This table holds calculated substitution energy and change in volume per atom for 17 sulfur-doped crystals, obtained with PET-OMAD-S in UPET.

| crystal | crystal structure | defect | substitution energy (eV) | change in volume (%) |
|---|---|---|---|---|
| SiSn | Pmma | S-doped, cell of 32 atoms | −0.741 | −2.244 |
| CdSnSb2 | R3m | S-doped, cell of 28 atoms | −0.071 | −1.487 |
| AlB4Sb5 | R3m | S-doped, cell of 30 atoms | 0.674 | −1.358 |
| NiTeSe | P3m1 | S-doped, cell of 27 atoms | −0.163 | −1.169 |
| SnTe | rock salt | S-doped, cell of 32 atoms | −0.073 | −0.970 |
| PbSe2 | I4/mcm | S-doped, cell of 24 atoms | 0.030 | −0.811 |
| KMo3Se3 | P6_3/m | S-doped, cell of 28 atoms | −0.305 | −0.532 |
| HgSe | zinc blende | S-doped, cell of 54 atoms | 0.055 | −0.481 |
| In4As3P | Pmm2 | S-doped, cell of 32 atoms | −0.595 | −0.290 |
| Al2AsP | R3m | S-doped, cell of 28 atoms | −0.551 | −0.290 |
| In2SbP | R3m | S-doped, cell of 28 atoms | −0.523 | 0.821 |
| NbC | rock salt | S-doped, cell of 54 atoms | 0.114 | 1.753 |
| WMoN2 | P6_3/mmc | S-doped, cell of 32 atoms | 1.910 | 2.888 |
| MgNi3C | Pm-3m | S-doped, cell of 40 atoms | −0.291 | 3.064 |
| Sc5InN6 | C2/m | S-doped, cell of 24 atoms | 1.175 | 4.233 |
| Ge3N4 | Fd-3m | S-doped, cell of 28 atoms | 1.831 | 4.438 |
| Al3GaAs2N2 | R3m | S-doped, cell of 32 atoms | −0.323 | 4.713 |

No clear relation between substitution energy and change in volume per atom showed up in this table. For change in volume per atom, the extremes were S-doped Al3GaAs2N2 at 4.713 % and S-doped SiSn at −2.244 %. Defect energies were for neutral defects, with atoms exchanged with the pure elements.